Crystals of three elements and their calculated extinction coefficient at 589 nm, refractive index at 193 nm and median optical transition energy

We consider 12 crystals of three elements. Their extinction coefficient at 589 nm, refractive index at 193 nm and median optical transition energy were calculated at the r2SCAN (shifted to the r2SCANh gap) level with VASP 6.6.1 and are listed in the table. The column for the mean atomic mass is derived from the formula rather than from the calculations.

```
crystal           extinction coefficient at 589 nm  refractive index at 193 nm  median optical transition energy (eV)  mean atomic mass (u)
ScCuS2 (P-4m2)                                 0.0                         2.2                                  5.451                 43.16
CuBSe2 (I-42d)                                 0.0                         2.7                                  5.768                 58.07
Ba2SnO4 (I4/mmm)                               0.0                         2.4                                 10.105                 65.34
YCuS2 (P-4m2)                                  0.0                         2.4                                  6.195                 54.14
VAgO3 (R-3)                                    0.0                         1.7                                  5.188                 41.36
ZnGeO3 (R3c)                                   0.0                         2.2                                 11.481                 37.20
MgAs2P2 (P2_1/c)                               0.2                         2.2                                  4.924                 47.22
MgAs3P (Pc)                                    0.3                         1.9                                  4.635                 56.01
CuInS2 (P-4m2)                                 0.3                         2.5                                  5.614                 60.62
VAuO3 (R-3)                                    0.6                         1.5                                  3.862                 59.18
MgPbP2 (I-42d)                                 0.9                         1.7                                  3.851                 73.36
VCuO3 (R-3)                                    3.3                         1.1                                  2.502                 32.50
```

Of all entries, CuBSe2 shows the highest refractive index at 193 nm and VCuO3 the lowest, at 2.7 and 1.1 respectively. In general, the median optical transition energy is higher where the refractive index at 193 nm is higher, with some exceptions. Compared with ZnGeO3, CuInS2 has a higher refractive index at 193 nm (2.5 versus 2.2) but a median optical transition energy that is lower (5.614 eV versus 11.481 eV), contrary to the general tendency. A mean refractive index at 193 nm of 1.4 is found for the 3 crystals that contain vanadium, compared with 2.2 for the rest. Along VCuO3 1.1, VAgO3 1.7, VAuO3 1.5, where a single element moves down its group, the refractive index at 193 nm neither rises nor falls consistently.